### Point defects in crystals that contain gallium with their computed maximum gap near the Fermi level, change in volume per atom and distance to the site's neighbours

Listed are 19 point defects in crystals that contain gallium together with their maximum gap near the Fermi level, change in volume per atom and distance to the site's neighbours. The numbers come from calculations with PBEsol, run in VASP.

| crystal | crystal structure | defect | max. gap near the Fermi level (eV) | change in volume (%) | mean distance to neighbours (Å) |
|---|---|---|---|---|---|
| GaAlAs2 | Cm | 6.25% Se, −0.8% biaxial strain in the (100) plane | 0.7 | 0.19 | 2.5424 |
| Al4Ga2As3P3 | Pm | Te-doped, cell of 24 atoms | 1.3 | 2.10 | 2.6648 |
| Al4GaP5 | I-4 | Si-doped, cell of 30 atoms | 1.2 | 0.88 | 2.4177 |
| AlGaB3N5 | R3m | Zn-doped, cell of 40 atoms | 2.5 | -0.29 | 1.9023 |
| GaAlP2 | R3m | As-doped, −2.4% biaxial strain in the (0001) plane, cell of 32 atoms | 1.0 | 0.37 | 2.3925 |
| AlGa5As6 | Pm | Sn-doped, cell of 24 atoms | 0.3 | 3.40 | 2.6296 |
| NbGaO4 | P2/c | Ta-doped, cell of 48 atoms | 3.1 | 0.07 | 1.9954 |
| AlGa2SbAs2 | Imm2 | Mg-doped, cell of 30 atoms | 0.4 | 0.84 | 2.5908 |
| Sc2GaIn2N5 | R3m | 6.67% C | 0.7 | 0.77 | 2.2712 |
| GaIn4P5 | Imm2 | 10% Se | 0.5 | 2.68 | 2.7095 |
| GaAgO2 | R-3m | S-doped, cell of 28 atoms | 0.7 | 4.07 | 2.2749 |
| YAlGaN3 | Cc | 16.7% Sn | 2.2 | 1.58 | 2.0517 |
| AlGa6InN8 | P-42m | 6.25% C | 1.2 | 0.64 | 2.0151 |
| GdGa3O6 | Cm | 16.7% N | 1.8 | 1.33 | 1.9114 |
| Al4GaN5 | R3m | Ge-doped, cell of 40 atoms | 3.1 | -0.06 | 1.8839 |
| Al4Ga3As2P5 | R3m | 25% Pb | 0.3 | 6.15 | 2.7067 |
| Ga6AsP5 | P3m1 | 6.67% Si | 1.0 | 0.39 | 2.3697 |
| Ga2O3 | C2/m | Al-doped, cell of 30 atoms | 2.4 | -0.75 | 1.7835 |
| AlGaO3 | R32 | 12.5% Co | 1.7 | -0.92 | 1.9343 |

As a rough rule in this set, the larger the maximum gap near the Fermi level, the smaller the distance to the site's neighbours, with some pairs breaking the pattern. There are exceptions, Te-doped Al4Ga2As3P3 among them. Its maximum gap near the Fermi level (1.3 eV) is larger than that of Sc2GaIn2N5 with 6.67% C (0.7 eV), while its distance to the site's neighbours (2.6648 Å) is larger than that of Sc2GaIn2N5 with 6.67% C (2.2712 Å). Si-doped Al4GaP5 is another exception. Its maximum gap near the Fermi level is larger than that of S-doped GaAgO2 (1.2 eV against 0.7 eV), yet its distance to the site's neighbours, at 2.4177 Å, is larger than the 2.2749 Å of S-doped GaAgO2.